This entry covers 11 crystals of two elements. Their density and volume per atom were calculated with r2SCAN, using the unnamed plane-wave code. Unlike the other columns, the mean atomic mass follows directly from the formula.

```
crystal  structure  density (g/cm³)  volume per atom (Å³)  mean atomic mass (u)
SnTe3        Fm-3m             7.17                 29.04                 125.4
HgTe     CsCl type            10.01                 27.23                 164.1
TiTe2     fluorite             6.18                 27.15                 101.0
AlSn       WC type             4.88                 24.76                  72.8
SiSn2       P6/mmm             6.16                 23.87                  88.5
NaCu     CsCl type             3.76                 19.09                  43.3
AgAu        P4/mmm            14.56                 17.38                 152.4
Ti3Al     P6_3/mmc             4.28                 16.56                  42.6
Ti5Si          R32             4.58                 16.17                  44.6
FeSi     CsCl type             6.87                 10.14                  42.0
B3H5        Cmc2_1             0.81                  9.61                   4.7
```

AgAu has the highest density in the table, at 14.56 g/cm³. B3H5 has the lowest, at 0.81 g/cm³. A higher mean atomic mass usually goes with a higher density here. This is a tendency, not a strict rule. AlSn has a higher mean atomic mass than FeSi, at 72.8 u against 42.0 u. Yet its density is lower, at 4.88 g/cm³ against 6.87 g/cm³. AlSn is less dense than FeSi although its atoms are heavier. The reason is volume. Each atom of AlSn occupies 24.76 Å³, each atom of FeSi 10.14 Å³. Since density is mass over volume per atom, the extra room outweighs the extra mass.